A comparison of crystals that contain sodium by formation energy and band gap

My calculations with SCAN in VASP gave the formation energy and band gap of the 8 crystals that contain sodium shown in the table. The mean atomic mass follows from the formula of each crystal and was not obtained from the calculations.

```
crystal     structure  formation energy (eV/atom)  band gap (eV)  mean atomic mass (u)
NaInF4           R-3m                      -2.873           4.95                 35.63
KNa3Te2O6         P-3                      -1.632           3.84                 38.27
NaLi2Sb       Heusler                      -0.651           1.13                 39.66
BaNa2SiS4       I-42m                      -1.552           3.35                 42.45
NaLiTa2O6          R3                      -2.929           4.09                 48.78
NaTaO3            R3c                      -2.919           3.61                 50.39
BaNa2SiSe4      I-42m                      -1.353           2.67                 65.91
NaSb           P4/mmm                      -0.386           0.00                 72.38
```

In general I found that a higher formation energy goes together with a smaller band gap, but not in every case. An example that breaks the pattern is NaInF4 compared with NaLiTa2O6. Its formation energy (-2.873 eV/atom) is higher than that of NaLiTa2O6 (-2.929 eV/atom), and still its band gap (4.95 eV) is larger than the 4.09 eV of NaLiTa2O6.